### Calculated net spin moments per atom for crystals that contain oxygen

We calculated the net spin moments per atom for 10 crystals that contain oxygen, using r2SCAN in VASP, and collected the results in the table that follows. Before any of this, the structures had been relaxed with a different method, PBE+U. We didn't calculate the mean atomic mass. You can read it off the chemical formula.

| crystal | net moment per atom (μB) | mean atomic mass (u) |
|---|---|---|
| Rb2Mn2Bi2O7 (P-3m1) | 0.61 | 62.4 |
| V2MnCuO6 (R3) | 0.60 | 31.6 |
| TiAl2Ni3O8 (Pmc2_1) | 0.43 | 29.0 |
| Mn5CdO8 (F222) | 0.36 | 36.8 |
| V3Zn2O8 (P31c) | 0.23 | 31.7 |
| Ga4Ni3B3O15 (P1) | 0.12 | 29.1 |
| Nb2V2PtO9 (Cmc2_1) | 0.00 | 44.8 |
| Sr4In2Co2O9 (Fmmm) | 0.00 | 49.5 |
| Li3V2CrO6 (C2/m) | 0.00 | 22.6 |
| SrCo2As2O8 (P-1) | 0.00 | 37.2 |

Mn5CdO8 and SrCo2As2O8 have nearly the same mean atomic mass, 36.8 u and 37.2 u, yet their net spin moments per atom are clearly apart, at 0.36 μB and 0.00 μB. If you try to line up the mean atomic masses against the net spin moments per atom, no clear pattern comes out for these crystals.